Minimum direct gaps for a set of crystals that contain arsenic

Listed are 9 crystals that contain arsenic together with their minimum direct gaps. The values were calculated in VASP with LAK. The calculations start from structures that had already been relaxed at the PBEsol level. The column giving the mean atomic mass follows from the formula and therefore carries no computational uncertainty.

```
crystal,structure,minimum direct gap (eV),mean atomic mass (u)
AlIn2SbAs2,P3m1,0.2,88.04
In7AsP6,R3m,1.3,76.04
AlIn4As3N2,C2,0.3,73.90
GaIn3AsP3,R3m,0.9,72.75
Al2SbAs,C222,1.7,62.66
Cs3As2Cl9,P-3m1,2.8,61.97
GaAlAs2,P-4m2,2.0,61.64
BiAsO4,I4_1/a,3.8,57.98
Al6SbAs3P2,P31m,2.5,47.53
```

In general, a higher mean atomic mass goes together with a smaller minimum direct gap in this set, although the relation is not strict. In7AsP6 and AlIn4As3N2 illustrate that the relation is not strict: In7AsP6 has the higher mean atomic mass of the two (76.04 u against 73.90 u), yet the larger minimum direct gap (1.3 eV against 0.3 eV). With 3.8 eV, BiAsO4 shows the largest minimum direct gap of the set, while AlIn2SbAs2, with 0.2 eV, shows the smallest. For the subset of 4 crystals that contain indium, the average minimum direct gap amounts to 0.7 eV, whereas the other crystals give an average of 2.6 eV.